We calculated the minimum direct gap and volume per atom of 8 crystals of two elements with SCAN in VASP 6.6.1. The table gives the values.

| crystal | structure | minimum direct gap (eV) | volume per atom (Å³) |
|---|---|---|---|
| GeO2 | P4_2/mnm | 2.2 | 9.412 |
| AlN | rock salt | 6.6 | 8.164 |
| AgCl | wurtzite | 1.5 | 26.364 |
| ZrO2 | fluorite | 4.3 | 10.959 |
| CaC2 | I4/mmm | 2.7 | 15.916 |
| SiGe | zinc blende | 2.1 | 21.331 |
| HfO2 | P4_2/nmc | 5.4 | 10.871 |
| BaO2 | Pnma | 4.2 | 16.551 |

In this set, the minimum direct gap was largest for AlN, with 6.6 eV, and smallest for AgCl, with 1.5 eV. On the whole, the volume per atom was smaller where the minimum direct gap was larger, although the tendency was not strict. ZrO2 did not follow this tendency. Its minimum direct gap was larger than that of GeO2 (4.3 eV against 2.2 eV), yet its volume per atom was larger, at 10.959 Å³ against 9.412 Å³.